## Crystals of space group P3m1: Young's modulus, elastic constant C13 and maximum zone-centre phonon frequency without LO shift

Below are Young's modulus, elastic constant C13 and maximum zone-centre phonon frequency without LO shift for 9 crystals of space group P3m1. All values come from PBEsol calculations run in VASP.

| crystal | Young's modulus (GPa) | C13 (GPa) | max. phonon at Γ, no LO shift (cm⁻¹) |
|---|---|---|---|
| In3NiPd | 129.1 | 67 | 202 |
| NbVCO | 334.8 | 141 | 704 |
| Ga4SbAs3 | 93.3 | 28 | 260 |
| HgCdSe2 | 38.8 | 37 | 181 |
| Mg2HgS3 | 46.3 | 41 | 364 |
| MgZnHgTe3 | 39.9 | 28 | 265 |
| MgSiN2 | 210.8 | 72 | 1039 |
| Al6AsP5 | 114.0 | 45 | 471 |
| MgHg2AsP | 41.0 | 42 | 179 |

For most crystals, the higher the elastic constant C13, the higher the Young's modulus. Compare MgHg2AsP and Ga4SbAs3. With 42 GPa, the elastic constant C13 of MgHg2AsP is higher than the 28 GPa of Ga4SbAs3, yet its Young's modulus, 41.0 GPa, is lower than 93.3 GPa. Crystals that contain mercury, 4 in number, average 37 GPa in elastic constant C13, compared with 71 GPa for the rest.